### Calculated density and volume per atom for crystals that contain phosphorus

The table lists the density and volume per atom of 7 crystals that contain phosphorus, calculated with BLYP+D3(BJ) in VASP 6.6.1. The column for mean atomic mass was derived from the chemical formula, not calculated.

| crystal | density (g/cm³) | mean atomic mass (u) | volume per atom (Å³) |
|---|---|---|---|
| Mg2ZnP2 (P3m1) | 3.36 | 35.19 | 17.4 |
| BaNi2P2 (I4/mmm) | 5.79 | 63.33 | 18.2 |
| BP (zinc blende) | 3.04 | 20.89 | 11.4 |
| GaP (zinc blende) | 4.12 | 50.35 | 20.3 |
| NbP (I4_1md) | 6.63 | 61.94 | 15.5 |
| InP (zinc blende) | 4.69 | 72.90 | 25.8 |
| BPO4 (I-4) | 2.79 | 17.63 | 10.5 |

The highest density was found for NbP, at 6.63 g/cm³. The lowest density belonged to BPO4, at 2.79 g/cm³. As a tendency, the density was higher for crystals with a higher mean atomic mass. InP was an exception when compared with NbP. Its mean atomic mass was higher, 72.90 u against 61.94 u, and yet its density was lower, 4.69 g/cm³ against 6.63 g/cm³. For InP the atoms were heavier on average than for NbP, but they took up more room (25.8 Å³ against 15.5 Å³), and this made InP the less dense one.